The table lists minimum direct gap, ionisation energy and electron affinity for 9 films with (10-10) faces. All values were calculated with LDA in VASP. Relaxation of the structures was done earlier, with PBE, a different method.

```
crystal          crystal structure              film  minimum direct gap (eV)  ionisation energy (eV)  electron affinity (eV)
MgZnSe2(10-10)              P6_3mc             3.6 Å                    2.295                    6.20                    3.91
SiGe3(10-10)                P6_3mc  13.9 Å, H-capped                    0.526                    4.47                    3.95
GaAs(10-10)               wurtzite            10.6 Å                    0.734                    5.13                    4.40
InAs(10-10)               wurtzite             7.5 Å                    0.712                    5.16                    4.45
GaN(10-10)                wurtzite             8.4 Å                    1.514                    5.99                    4.55
BP(10-10)                 wurtzite            11.1 Å                    1.473                    5.22                    4.72
ZnO(10-10)                wurtzite             5.7 Å                    1.287                    6.27                    4.98
AgHF2(10-10)                  R-3m             8.9 Å                    0.756                    6.72                    5.97
KAlMo2O8(10-10)              P-3m1             9.7 Å                    0.728                    6.67                    6.08
```

A tendency is seen: as the electron affinity rises, the ionisation energy mostly rises with it. Compare InAs(10-10) (electron affinity 4.45 eV, ionisation energy 5.16 eV) with MgZnSe2(10-10) (electron affinity 3.91 eV, ionisation energy 6.20 eV). InAs(10-10) has the larger electron affinity, yet the lower ionisation energy. Similar electron affinity does not imply similar ionisation energy, as shown by MgZnSe2(10-10) (3.91 eV, 6.20 eV) and SiGe3(10-10) (3.95 eV, 4.47 eV).